The table lists 8 films with (100) faces with their electron affinity, minimum direct gap and ionisation energy. All values come from RPBE calculations run in SIESTA. The structures were relaxed beforehand. That was done with PBE.

```
crystal           crystal structure    film  electron affinity (eV)  minimum direct gap (eV)  ionisation energy (eV)
SnSiO4(100)                 P-42_1m   9.1 Å                    5.38                     1.76                   7.141
Ga2O3(100)                     C2/m  12.1 Å                    4.81                     2.06                   6.862
YTaO4(100)                     P2_1  10.3 Å                    3.31                     3.09                   6.391
Al4GaAs5(100)                  Imm2   6.1 Å                    4.76                     0.65                   5.128
Al5As4P(100)                   Imm2   6.0 Å                    4.83                     0.52                   5.120
Ga2In3As2P3(100)               Imm2   6.2 Å                    4.43                     0.89                   4.861
Ga2InAs3(100)                 I-4m2   8.3 Å                    3.60                     1.10                   4.704
KMgAs(100)                   P4/nmm   9.2 Å                    1.99                     1.14                   3.107
```

Now compare the ionisation energy with the electron affinity. Crystals whose ionisation energy is higher mostly have a larger electron affinity too. This is a tendency, not a strict rule. YTaO4(100) and Al5As4P(100) break the pattern. The ionisation energy of YTaO4(100) is higher: 6.391 eV against 5.120 eV. But its electron affinity is smaller: 3.31 eV against 4.83 eV. Take the 3 crystals that contain oxygen as one group. Their ionisation energy averages 6.798 eV. Everything else averages 4.584 eV. In the table, SnSiO4(100) has the highest ionisation energy. That value is 7.141 eV. At the other end sits KMgAs(100), with 3.107 eV.